### Results for crystals of space group R3: maximum atomic spin moment and density of states near the Fermi level

Using VASP 6.6.1 at the r2SCAN level, I obtained the maximum atomic spin moment and density of states near the Fermi level of 13 crystals of space group R3, as listed below. The structures used here had already been relaxed with PBE. I cannot tell from these calculations whether every crystal here can actually be made. Some of them are known only on paper.

| crystal | max. spin moment of an atom (μB) | DOS within 0.2 eV of the Fermi level (states/eV per atom) |
|---|---|---|
| TiFe3O6 | 3.9 | 0.367 |
| TiGa3O6 | 0.9 | 0.384 |
| ScMnBi2O6 | 3.8 | 0.394 |
| MnSnSe3 | 4.2 | 0.424 |
| TiAl3O6 | 0.9 | 0.431 |
| La2RuBiO6 | 0.8 | 0.432 |
| MnAl3O6 | 3.8 | 0.433 |
| Mn3CrGe4 | 2.8 | 0.436 |
| MnSnS3 | 4.3 | 0.462 |
| TaMnMoP3 | 3.0 | 0.473 |
| Fe2RuBiO6 | 3.9 | 0.491 |
| Al3Co4Si | 0.8 | 0.672 |
| Nb3CoAgMo3 | 1.6 | 0.950 |

For MnSnSe3 the density of states near the Fermi level is 0.424 states/eV per atom, for La2RuBiO6 it is 0.432 states/eV per atom, nearly the same value. The maximum atomic spin moment, in contrast, is 4.2 μB for MnSnSe3 and 0.8 μB for La2RuBiO6. Sorting the crystals by density of states near the Fermi level does not bring their maximum atomic spin moment into any recognisable order. Averaged over the 6 crystals that contain manganese, the maximum atomic spin moment is 3.6 μB. The remaining crystals average 1.8 μB.